### Crystals of space group R3m and their densities of states near the Fermi level

This table covers densities of states near the Fermi level for 8 crystals of space group R3m. The numbers come from calculations. They were run in the unnamed code with r2SCAN. These calculations used fixed structures. They had been relaxed earlier with PBE. The mean atomic mass comes straight from the chemical formula. It is not part of the calculations.

```
crystal     DOS within 0.2 eV of the Fermi level (states/eV per atom)  mean atomic mass (u)
Ga2AsN                                                           0.12                 57.09
In5As4N                                                          0.08                 88.78
CdSnTe3                                                          0.47                122.78
Mg2Sn2As3                                                        0.25                 72.97
Ti4CrFe2Ir                                                       0.54                 68.42
GaInAsN                                                          0.26                 68.37
Ga4InBi5                                                         0.09                143.86
ZnGeP2                                                           0.09                 49.99
```

Compare the mean atomic mass with the density of states near the Fermi level. No clear pattern appears. The top value of the density of states near the Fermi level belongs to Ti4CrFe2Ir: 0.54 states/eV per atom. The bottom value belongs to In5As4N: 0.08 states/eV per atom. The mean atomic mass of Ti4CrFe2Ir is 68.42 u. The mean atomic mass of GaInAsN is 68.37 u, nearly the same. The density of states near the Fermi level is 0.54 states/eV per atom for Ti4CrFe2Ir and 0.26 states/eV per atom for GaInAsN.